Computed change in volume per atom and distance to the site's neighbours of point defects in crystals that contain gallium

We look at 19 point defects in crystals that contain gallium in this table. The change in volume per atom and distance to the site's neighbours were calculated with PET-MAD-S 1.6, using UPET 0.3.1.

```
crystal,crystal structure,defect,change in volume (%),mean distance to neighbours (Å)
GaIn3AsN3,Pm,16.7% Cd,-0.666,2.22
Ga2In2AsP3,R3m,"Cd-doped, cell of 32 atoms",-0.194,2.50
Al2GaP3,Imm2,"Ge-doped, −2% biaxial strain in the (100) plane, cell of 30 atoms",0.027,2.33
GaIn3As2N2,P-4m2,25% Sn,3.229,2.71
Ga5As4P,I-4,"In-doped, cell of 30 atoms",1.530,2.60
GaInAsP,P3m1,12.5% Si,0.281,2.45
BaGa6Ir,P4/mmm,"La-doped, cell of 32 atoms",-1.828,3.40
AlGa2In3P6,P3m1,5.56% Ge,0.713,2.54
SrGaGeH,P3m1,"Na-doped, cell of 36 atoms",-0.510,2.43
Al2Ga3InN6,P3m1,"Mg-doped, cell of 36 atoms",1.447,2.09
AlGa2In2As5,R3m,"Pb-doped, cell of 30 atoms",1.042,2.68
GaInTe2,R-3m,"Sn-doped, cell of 28 atoms",2.083,3.10
AlGa3SbAs3,Pm,"Ge-doped, cell of 32 atoms",0.354,2.52
YAl4GaN6,Cm,"Ge-doped, cell of 24 atoms",0.542,1.94
Al3GaAsP3,Pmm2,"Sn-doped, cell of 32 atoms",1.486,2.51
Al2GaIn3Sb6,Cm,11.1% Cd,-0.218,2.77
Ga4InSb5,R3m,"Zn-doped, cell of 30 atoms",-0.426,2.63
GaAg2,P-62m,"Cd-doped, cell of 27 atoms",1.016,2.89
GaInSbP,Pmm2,12.5% Ge,-1.651,2.52
```

Knowing the distance to the site's neighbours of a crystal in this table does not tell you much about its change in volume per atom. The mean distance to the site's neighbours is 2.24 Å for the 4 crystals that contain nitrogen. It is 2.66 Å for all the others. La-doped BaGa6Ir has the largest distance to the site's neighbours in the table, at 3.40 Å. Ge-doped YAl4GaN6 has the smallest distance to the site's neighbours, at 1.94 Å. Compare Sn-doped Al3GaAsP3 with GaInSbP with 12.5% Ge. The distance to the site's neighbours is almost equal (2.51 Å and 2.52 Å). The change in volume per atom is not: 1.486 % for Sn-doped Al3GaAsP3, −1.651 % for GaInSbP with 12.5% Ge.